This table collects calculated density, band gap and volume per atom for 9 crystals of space group R3m, obtained with optB86b-vdW in VASP. The mean atomic mass is taken from the formula, so it is not an output of the calculations.

| crystal | density (g/cm³) | band gap (eV) | mean atomic mass (u) | volume per atom (Å³) |
|---|---|---|---|---|
| Mg2Zn3SeS4 | 3.48 | 1.76 | 45.2 | 21.56 |
| AlInP2 | 3.65 | 1.36 | 50.9 | 23.16 |
| InS | 4.61 | 0.69 | 73.4 | 26.47 |
| InAlSb2 | 4.92 | 0.26 | 96.3 | 32.53 |
| Ga2TeSe | 5.22 | 0.38 | 86.5 | 27.54 |
| InSe | 5.42 | 0.23 | 96.9 | 29.69 |
| NiS | 5.53 | 0.00 | 45.4 | 13.61 |
| InTe | 5.61 | 0.15 | 121.2 | 35.90 |
| Bi2Se3 | 7.44 | 0.15 | 131.0 | 29.24 |

InTe has the largest volume per atom in the table, 35.90 Å³, and NiS has the smallest, 13.61 Å³. The mean atomic mass and the volume per atom tend to rise together: a higher mean atomic mass usually goes with a larger volume per atom.

Compared with InAlSb2, Bi2Se3 has a higher mean atomic mass (131.0 u against 96.3 u) but a smaller volume per atom (29.24 Å³ against 32.53 Å³), which runs against the trend. The 3 crystals that contain sulfur have a mean volume per atom of 20.55 Å³, while the others have one of 29.68 Å³. The volume per atom increases at every step in the series InS 26.47 Å³, InSe 29.69 Å³, InTe 35.90 Å³, where one element is replaced by the next one down its group.